## Data set: band gap, density and mean nearest-neighbour distance of crystals that contain calcium

Quantum ESPRESSO 7.5 was used with PBE to calculate the band gap, density and mean nearest-neighbour distance of the 20 crystals that contain calcium tabulated below. The mean atomic mass is not a calculated result. It follows directly from the chemical formula.

| crystal | mean atomic mass (u) | band gap (eV) | density (g/cm³) | mean nearest-neighbour distance (Å) |
|---|---|---|---|---|
| K2Ba3Sr2Ca (R3m) | 88 | 0.000 | 2.4 | 4.2028 |
| Ca3Li (Cu3Au type) | 32 | 0.000 | 1.4 | 3.7593 |
| SrCaPb6 (P4/mmm) | 171 | 0.000 | 9.1 | 3.5008 |
| Ca2Bi (I4/mmm) | 96 | 0.000 | 4.8 | 3.2733 |
| CaAg (CsCl type) | 74 | 0.000 | 4.8 | 3.2189 |
| BaCaS2 (P4/mmm) | 60 | 2.219 | 3.5 | 3.0665 |
| SrCaBr2Cl2 (R3m) | 60 | 4.568 | 3.3 | 3.0220 |
| Ca2Ag7 (Cmcm) | 93 | 0.000 | 7.3 | 2.9022 |
| BaCaSeO (P4/mmm) | 68 | 1.511 | 4.4 | 2.8306 |
| SrCaAl7Ge (P4mm) | 39 | 0.000 | 3.0 | 2.7632 |
| CaSi2 (P4_332) | 32 | 0.000 | 2.5 | 2.6138 |
| Ca2NCl (P-3m1) | 32 | 2.204 | 2.8 | 2.5845 |
| Ba3CaH8 (Pm-3m) | 38 | 0.579 | 3.3 | 2.5518 |
| Ca3MgO4 (Pm-3m) | 26 | 3.338 | 3.3 | 2.3585 |
| CaMg3O4 (Pm-3m) | 22 | 3.397 | 3.3 | 2.2229 |
| Ca3MgF8 (Immm) | 25 | 6.643 | 2.7 | 2.1281 |
| CaHfTiPbO6 (P-42c) | 57 | 2.592 | 7.4 | 2.1138 |
| Ca2TaAlO6 (P4/mmm) | 38 | 1.823 | 5.4 | 2.0495 |
| Ca2SiO4 (I4/mmm) | 25 | 4.363 | 3.8 | 1.9537 |
| CaCO3 (Ama2) | 20 | 4.621 | 2.6 | 1.5092 |

At 4.2028 Å, the mean nearest-neighbour distance of K2Ba3Sr2Ca is the largest in the table, whereas that of CaCO3, at 1.5092 Å, is the smallest. In most cases, the entries with a larger mean nearest-neighbour distance are also those with a higher mean atomic mass. Ca3Li and BaCaSeO go against this tendency. The mean nearest-neighbour distance of Ca3Li is larger (3.7593 Å compared with 2.8306 Å), but its mean atomic mass, at 32 u, is lower than the 68 u of BaCaSeO. CaSi2 and CaHfTiPbO6 also run against the trend. At 2.6138 Å, the mean nearest-neighbour distance of CaSi2 is larger than that of CaHfTiPbO6, which is 2.1138 Å. Even so, CaSi2 has the lower mean atomic mass: 32 u, compared with 57 u for CaHfTiPbO6. With PBE, calculated band gaps generally fall below the measured ones. As is usual with PBE, the calculated volumes are likely to be a little larger than measured ones, and the densities correspondingly a little low.